## Point defects in crystals that contain oxygen: calculated maximum atomic spin moment and maximum gap near the Fermi level

The table lists the maximum atomic spin moment and maximum gap near the Fermi level of 11 point defects in crystals that contain oxygen. All values were calculated with LAK in VASP 6.6.1. The geometry of each crystal was relaxed beforehand, using PBEsol.

| crystal | crystal structure | defect | max. spin moment of an atom (μB) | max. gap near the Fermi level (eV) |
|---|---|---|---|---|
| Si2N2O | Cmc2_1 | Ga-doped, cell of 30 atoms | 0.13 | 5.163 |
| Bi2SO2 | I4/mmm | N-doped, cell of 25 atoms | 0.15 | 1.569 |
| MgZnO2 | R-3m | Mg vacancy, +2.4% biaxial strain in the (0001) plane, cell of 27 atoms | 0.18 | 3.369 |
| LaLuTa2O8 | C2 | Ta interstitial, cell of 25 atoms | 0.29 | 2.870 |
| MgZnGeO4 | Imma | Mg vacancy, cell of 27 atoms | 0.37 | 2.676 |
| NaScO2 | R-3m | Sc vacancy, cell of 27 atoms | 0.37 | 4.776 |
| AlGaO3 | R3c | 25% Ge | 0.38 | 3.076 |
| YVO4 | I4_1/amd | V vacancy, cell of 35 atoms | 0.40 | 1.212 |
| Lu2NbVO8 | I-4 | Li interstitial, cell of 25 atoms | 0.54 | 2.765 |
| TiMnO3 | R3c | Mn vacancy, cell of 39 atoms | 4.40 | 0.610 |
| MnWO4 | P2/c | Mo-doped, cell of 24 atoms | 4.41 | 0.752 |

In most cases, a larger maximum atomic spin moment goes with a smaller maximum gap near the Fermi level. Compare AlGaO3 with 25% Ge with N-doped Bi2SO2. The maximum atomic spin moment is larger for AlGaO3 with 25% Ge (0.38 μB) than for N-doped Bi2SO2 (0.15 μB). Still, the maximum gap near the Fermi level of AlGaO3 with 25% Ge is larger, at 3.076 eV against 1.569 eV. The maximum gap near the Fermi level of Ga-doped Si2N2O is 5.163 eV, the largest in the table. The maximum gap near the Fermi level of the Mn vacancy in TiMnO3 is 0.610 eV, the smallest.